Calculated density, band gap and volume per atom for crystals of three elements

The table below lists density, band gap and volume per atom for 10 crystals of three elements, calculated with rSCAN in VASP.

```
crystal            density (g/cm³)  band gap (eV)  volume per atom (Å³)
Au2PdSn (Heusler)           14.294          0.000                17.979
PtIrSi2 (Pmm2)              13.104          0.000                14.049
PdMoGe (P4/nmm)              9.611          0.000                15.838
WPbO4 (I4_1/a)               8.540          3.403                14.746
SiGeO4 (Cmmm)                5.326          3.870                 8.559
InAlSb2 (R3m)                4.955          0.802                32.286
Ga3AlAs4 (P-43m)             4.861          1.220                22.882
Ba2PCl (R-3m)                4.000          1.420                35.394
BAsO4 (I-4)                  3.622          5.358                11.441
SnSiO4 (C2)                  3.313          3.206                17.610
```

Averaged over the 4 crystals that contain oxygen, the band gap is 3.959 eV, against 0.574 eV for the remaining crystals. The data indicate that a lower density is usually found alongside a larger band gap. WPbO4 and Ga3AlAs4 do not follow the tendency. The band gap is 3.403 eV for WPbO4 and 1.220 eV for Ga3AlAs4, so larger for WPbO4, while the density of WPbO4 (8.540 g/cm³) is higher than that of Ga3AlAs4 (4.861 g/cm³). A further exception concerns SiGeO4 and Ba2PCl. SiGeO4 has the larger band gap of the two (3.870 eV against 1.420 eV), yet its density is higher than that of Ba2PCl (5.326 g/cm³ against 4.000 g/cm³).